### Table of density, mean nearest-neighbour distance and formation energy for crystals that contain lanthanum

Below are 12 crystals that contain lanthanum with their density, mean nearest-neighbour distance and formation energy, each calculated with SevenNet-l3i5 using SevenNet.

```
crystal            density (g/cm³)  mean nearest-neighbour distance (Å)  formation energy (eV/atom)
LaLuO3 (I4/mcm)              8.217                                 2.23                       −3.46
LaAgSb2 (P4/nmm)             7.557                                 3.06                       −0.76
La3LuO6 (Cm)                 7.137                                 2.29                       −3.45
LaGaO3 (I4/mcm)              7.048                                 2.09                       −2.67
LaGaO3 (R-3c)                7.007                                 2.09                       −2.68
La2MgGeO6 (R-3)              6.470                                 2.04                       −2.84
LaSe (rock salt)             6.362                                 3.05                       −2.00
LaSb (rock salt)             6.172                                 3.27                       −1.29
La2O3 (Ia-3)                 5.838                                 2.43                       −3.47
La2TiMnS6 (Fm-3m)            4.693                                 2.50                       −1.45
La2YH6F3 (R-3m)              3.767                                 2.25                       −1.70
LaMg7 (P4/mmm)               2.518                                 3.19                       −0.02
```

LaMg7 has the highest formation energy in the table (−0.02 eV/atom), and La2O3 has the lowest (−3.47 eV/atom). As a rule, a larger mean nearest-neighbour distance goes with a higher formation energy in this table.

Compare La2O3 and LaGaO3 (I4/mcm): the mean nearest-neighbour distance is 2.43 Å against 2.09 Å, the formation energy −3.47 eV/atom against −2.67 eV/atom, so La2O3 combines a larger mean nearest-neighbour distance with a formation energy that is lower. LaLuO3 and La2YH6F3 have nearly the same mean nearest-neighbour distance (2.23 Å and 2.25 Å) but clearly different formation energy: −3.46 eV/atom against −1.70 eV/atom. Mean formation energy: −3.10 eV/atom for the 6 crystals that contain oxygen, −1.20 eV/atom for the rest.